**Calculated outward shift of the neighbours, density of states near the Fermi level, defect formation energy and maximum shift of a host atom of germanium vacancies**

We calculated the outward shift of the neighbours, density of states near the Fermi level, defect formation energy and maximum shift of a host atom of 16 germanium vacancies at the r2SCAN level with the unnamed code. The values are listed in the table below.

\begin{tabular}{lrrrrrr}
\hline
crystal & crystal structure & defect & mean outward shift of neighbours (Å) & DOS within 0.4 eV of the Fermi level (states/eV per atom) & defect formation energy (eV) & max. shift of a host atom (Å) \\
\hline
SiGe & P3m1 & Ge vacancy (next to 4 Ge), cell of 53 atoms & -0.20 & 0.08 & 2.7 & 0.26 \\
Si4Ge3C & P-42m & Ge vacancy (site 2 of 2), −3\% biaxial strain in the (001) plane, cell of 31 atoms & -0.50 & 0.20 & 1.6 & 0.56 \\
ZnNi2Ge & Heusler & Ge vacancy, cell of 31 atoms & 0.06 & 0.52 & 1.4 & 0.10 \\
Si3Ge6Sn & R3m & Ge vacancy (site 4 of 6), cell of 29 atoms & -0.27 & 0.19 & 3.1 & 0.31 \\
GeSn & Pmma & Ge vacancy, cell of 31 atoms & -0.41 & 0.27 & 1.9 & 0.62 \\
W2MoSi4Ge2 & Fmm2 & Ge vacancy, cell of 26 atoms & -0.04 & 0.36 & 1.7 & 0.22 \\
MoSiGe & I4mm & Ge vacancy, cell of 26 atoms & -0.01 & 0.38 & 2.5 & 0.17 \\
Si5Ge5Pb2 & P3m1 & Ge vacancy (site 5 of 5), cell of 35 atoms & -0.26 & 0.17 & 2.8 & 0.29 \\
Ti5Ge3 & P6\_3/mcm & Ge vacancy, cell of 31 atoms & -0.02 & 0.79 & 4.1 & 0.14 \\
Si3Ge2SnC2 & P3m1 & Ge vacancy (site 2 of 2), cell of 31 atoms & -0.30 & 0.17 & 1.9 & 0.40 \\
Pt2SiGe & Pmc2\_1 & Ge vacancy, cell of 31 atoms & -0.06 & 0.23 & 0.6 & 0.20 \\
LaIr3Ge2 & P6/mmm & Ge vacancy, cell of 35 atoms & -0.01 & 0.39 & 2.2 & 0.11 \\
SiGeSn & P3m1 & Ge vacancy (next to 4 Si), cell of 23 atoms & -0.62 & 0.18 & 2.1 & 2.18 \\
RhGe & Pnma & Ge vacancy, cell of 31 atoms & 0.01 & 0.47 & 3.0 & 0.10 \\
SiGe2Pb & Cm & Ge vacancy (site 3 of 4), cell of 31 atoms & -0.29 & 0.23 & 1.6 & 0.58 \\
Ge11Pb & P3m1 & Ge vacancy (site 5 of 11), cell of 47 atoms & -0.17 & 0.14 & 2.4 & 0.41 \\
\hline
\end{tabular}

In most cases, a crystal whose outward shift of the neighbours is larger also has a density of states near the Fermi level that is higher. A comparison of the Ge vacancy in SiGe and the Ge vacancy in Si4Ge3C runs against this tendency. The Ge vacancy in SiGe has the larger outward shift of the neighbours of the two (-0.20 Å against -0.50 Å), while its density of states near the Fermi level (0.08 states/eV per atom) is lower than that of the Ge vacancy in Si4Ge3C (0.20 states/eV per atom). Across the table, the density of states near the Fermi level is highest for the Ge vacancy in Ti5Ge3 (0.79 states/eV per atom) and lowest for the Ge vacancy in SiGe (0.08 states/eV per atom). Taking the 10 entries that contain silicon separately, we obtain a mean density of states near the Fermi level of 0.22 states/eV per atom, against 0.43 states/eV per atom for the rest of the table. The defect energies correspond to neutral defects, referenced to the pure elements for any atoms added or removed.